Here are 18 crystals of space group I-4 with their band gaps, calculated with PBEsol using FLEUR. Relaxation of the structures was done earlier, with r2SCAN. The mean atomic mass in the table is not a calculated result. It follows directly from the formula.

| crystal | mean atomic mass (u) | band gap (eV) |
|---|---|---|
| MgHgPb2As4 | 117.4 | 0.0 |
| ZnAlGaSe4 | 68.3 | 1.9 |
| Cd2SnPbP4 | 84.3 | 0.0 |
| ZnCu2GeS4 | 49.2 | 0.6 |
| ZnBeGe2N4 | 34.5 | 2.4 |
| Cu2GeSnP4 | 55.3 | 0.0 |
| SiSnPb2Sb4 | 131.0 | 0.0 |
| In2CuAgSe4 | 89.6 | 0.0 |
| MgHgSn2As4 | 95.3 | 0.0 |
| In4SeC2S | 74.3 | 0.4 |
| CaZrTiPbO6 | 48.2 | 2.5 |
| CdAgAuSiS4 | 71.7 | 0.5 |
| Al2CdS4 | 42.1 | 2.7 |
| Mg2GeSnP4 | 45.5 | 1.5 |
| AlGaTe5 | 105.0 | 1.3 |
| YScNb2O8 | 37.3 | 3.5 |
| MgZnGaAgS4 | 49.4 | 1.8 |
| Si2Ge4SnPb | 84.1 | 0.0 |

The 6 crystals that contain tin have a mean band gap of 0.2 eV, and the others one of 1.5 eV. Where the mean atomic mass is higher, the band gap tends to be smaller. Against this, AlGaTe5 has a higher mean atomic mass than Cu2GeSnP4 (105.0 u against 55.3 u), while its band gap is larger: 1.3 eV against 0.0 eV. As usual for PBEsol, expect these band gaps to be smaller than measured ones.